### Computed mean nearest-neighbour distance, work function and energy above the bulk of sheets that contain selenium

For 7 sheets that contain selenium, the table gives the mean nearest-neighbour distance, work function and energy above the bulk that GPAW yields at the LDA level.

| crystal | form | mean nearest-neighbour distance (Å) | work function (eV) | energy above the bulk (J/m²) |
|---|---|---|---|---|
| HfTeSe | single layer | 2.70 | 4.993 | 0.25 |
| TaSe2 | 2 layers | 2.57 | 5.667 | 0.25 |
| TiSe2 | 3 layers | 2.51 | 5.581 | 0.34 |
| WSe2 | single layer | 2.51 | 5.136 | 0.20 |
| MoSe2 | single layer | 2.50 | 5.252 | 0.21 |
| PtSe2 | 4 layers | 2.49 | 5.016 | 0.43 |
| MoSeS | single layer | 2.42 | 5.513 | 0.23 |

Across the table, the mean nearest-neighbour distance gives no clear guide to the work function. At 5.667 eV, the work function of TaSe2 exceeds that of every other crystal here, and at 4.993 eV, the work function of HfTeSe falls below all the rest.